**Table of longitudinal speed of sound, elastic constant C13 and c-axis Drude plasma energy for crystals of space group P4/mmm that contain tungsten**

Each of the 8 crystals of space group P4/mmm that contain tungsten in the table was calculated with PBEsol in VASP 6.6.1, and the columns give the longitudinal speed of sound, elastic constant C13 and c-axis Drude plasma energy that came out.

```json
[
  {"crystal": "Ti2NiW", "longitudinal speed of sound (km/s)": 5.20, "C13 (GPa)": 126, "c-axis Drude plasma energy (eV)": 4.03},
  {"crystal": "TaWGe4", "longitudinal speed of sound (km/s)": 5.55, "C13 (GPa)": 92, "c-axis Drude plasma energy (eV)": 2.76},
  {"crystal": "Ti3Al2W", "longitudinal speed of sound (km/s)": 5.84, "C13 (GPa)": 103, "c-axis Drude plasma energy (eV)": 2.06},
  {"crystal": "NbWMo2", "longitudinal speed of sound (km/s)": 5.91, "C13 (GPa)": 164, "c-axis Drude plasma energy (eV)": 7.78},
  {"crystal": "AlRh2W", "longitudinal speed of sound (km/s)": 6.06, "C13 (GPa)": 190, "c-axis Drude plasma energy (eV)": 5.21},
  {"crystal": "TaWSi2Ge2", "longitudinal speed of sound (km/s)": 6.12, "C13 (GPa)": 100, "c-axis Drude plasma energy (eV)": 2.66},
  {"crystal": "WMo3", "longitudinal speed of sound (km/s)": 6.12, "C13 (GPa)": 185, "c-axis Drude plasma energy (eV)": 7.79},
  {"crystal": "CoRu2W", "longitudinal speed of sound (km/s)": 6.30, "C13 (GPa)": 266, "c-axis Drude plasma energy (eV)": 5.58}
]
```

The highest c-axis Drude plasma energy belongs to WMo3 (7.79 eV), the lowest c-axis Drude plasma energy to Ti3Al2W (2.06 eV). If you compare two crystals from the table, the one with the higher elastic constant C13 usually also has the higher c-axis Drude plasma energy. Compare Ti3Al2W with TaWGe4. Although Ti3Al2W has a higher elastic constant C13 (103 GPa versus 92 GPa), its c-axis Drude plasma energy is lower (2.06 eV versus 2.76 eV). Another exception appears when AlRh2W is compared with NbWMo2. Although AlRh2W has the higher elastic constant C13 of the two (190 GPa versus 164 GPa), its c-axis Drude plasma energy of 5.21 eV is lower than the value of 7.78 eV found for NbWMo2.